Density of states near the Fermi level, maximum atomic spin moment and distance to the site's neighbours of point defects in crystals that contain nickel

The table lists the density of states near the Fermi level, maximum atomic spin moment and distance to the site's neighbours of 7 point defects in crystals that contain nickel. All values were calculated with LDA in Quantum ESPRESSO 7.5.

<table>
<tr><th>crystal</th><th>crystal structure</th><th>defect</th><th>DOS within 0.4 eV of the Fermi level (states/eV per atom)</th><th>max. spin moment of an atom (μB)</th><th>mean distance to neighbours (Å)</th></tr>
<tr><td>Ni</td><td>fcc</td><td>6.25% In</td><td>1.5</td><td>0.5</td><td>2.524</td></tr>
<tr><td>Fe2CoNiB4</td><td>Pm</td><td>25% Al</td><td>0.6</td><td>0.8</td><td>2.336</td></tr>
<tr><td>NiPt</td><td>R-3m</td><td>Ir-doped, cell of 32 atoms</td><td>1.4</td><td>0.8</td><td>2.595</td></tr>
<tr><td>NiPd</td><td>R-3m</td><td>25% Co</td><td>1.4</td><td>2.0</td><td>2.598</td></tr>
<tr><td>CoNi</td><td>P4/mmm</td><td>25% Fe</td><td>1.1</td><td>2.4</td><td>2.428</td></tr>
<tr><td>Fe3CoNi2</td><td>P3m1</td><td>25% Pt</td><td>1.0</td><td>2.6</td><td>2.624</td></tr>
<tr><td>NiCu9Pt2</td><td>P4/mmm</td><td>5.56% Mn</td><td>0.4</td><td>3.2</td><td>2.531</td></tr>
</table>

- The density of states near the Fermi level ranged from 0.4 states/eV per atom for NiCu9Pt2 with 5.56% Mn to 1.5 states/eV per atom for Ni with 6.25% In.
- In most pairs of crystals, the one with the larger maximum atomic spin moment had the lower density of states near the Fermi level.
- Not every pair followed it. CoNi with 25% Fe had a larger maximum atomic spin moment than Fe2CoNiB4 with 25% Al (2.4 μB against 0.8 μB), but a density of states near the Fermi level of 1.1 states/eV per atom, which was higher than the 0.6 states/eV per atom of Fe2CoNiB4 with 25% Al.